Table of band gaps for crystals that contain germanium

Using GPAW with HSE06@PBE, we calculated the band gaps of 13 crystals that contain germanium. Here are the numbers. The crystal structures used here had been relaxed beforehand with PBEsol. The mean atomic mass needs no calculation of this kind, since the formula fixes it.

```
crystal          structure  mean atomic mass (u)  band gap (eV)
Zr2SiGeO8               P3                  34.3            6.3
PtGeSe              Pca2_1                 115.6            0.9
SiGe6O8             P6_3mc                  39.5            3.6
ZrPtGe        half-Heusler                 119.6            1.4
ZrGe2SnO6             I4mm                  45.1            3.0
Si2GeN4              I-42d                  26.4            4.8
GeO2                  Pccn                  34.9            5.2
SiGeO4            P2_12_12                  27.5            5.2
Si7GeC8               P3m1                  22.8            2.9
Tl2Ge2I3Br3             Cm                 117.4            0.9
HfSiGe2O8               C2                  40.0            6.2
Cs2Ge2Br3Cl3          P4mm                  75.7            1.0
K2Hg3Ge2S8              C2                  72.1            2.4
```

SiGe6O8 and HfSiGe2O8 have nearly the same mean atomic mass (39.5 u and 40.0 u), but clearly different band gaps: 3.6 eV for SiGe6O8 and 6.2 eV for HfSiGe2O8. On the whole, the band gap goes down as the mean atomic mass goes up: where the mean atomic mass is higher, the band gap is mostly smaller. One exception is HfSiGe2O8 compared with Si7GeC8: HfSiGe2O8 has the higher mean atomic mass of the two (40.0 u against 22.8 u), yet its band gap is larger (6.2 eV against 2.9 eV).